This table gives calculated values of the band gaps for 11 crystals that contain fluorine, obtained with LDA in ABINIT. The crystal structures were relaxed beforehand with PBE+D3(BJ). No calculation is involved in the mean atomic mass, which follows from the composition given by the formula.

| crystal | band gap (eV) | mean atomic mass (u) |
|---|---|---|
| AsH4F (Cmc2_1) | 4.739 | 16.3 |
| PF5 (I4/m) | 5.819 | 21.0 |
| AsF5 (I4/m) | 3.689 | 28.3 |
| NaAsNF (R3m) | 1.500 | 32.7 |
| BeBrF (Ima2) | 4.857 | 36.0 |
| AlAgNF (P3m1) | 0.000 | 42.0 |
| TaF5 (I4/m) | 5.031 | 46.0 |
| AgAsNF (R3m) | 0.761 | 53.9 |
| YAgNF (P3m1) | 0.000 | 57.4 |
| InAgNF (P3m1) | 0.000 | 63.9 |
| CdHgBiF (P-6m2) | 0.000 | 135.2 |

With some exceptions, the crystals with larger band gaps are those with lower mean atomic masses. Compare TaF5 (band gap 5.031 eV, mean atomic mass 46.0 u) with AsF5 (band gap 3.689 eV, mean atomic mass 28.3 u). The band gap is larger for TaF5, but the mean atomic mass is higher, contrary to the tendency. Of the crystals in the table, 5 contain nitrogen. Their mean band gap is 0.452 eV, against 4.022 eV for the remaining crystals. Calculations of this kind do not show whether all of these crystals can be made. Some of them exist only on paper.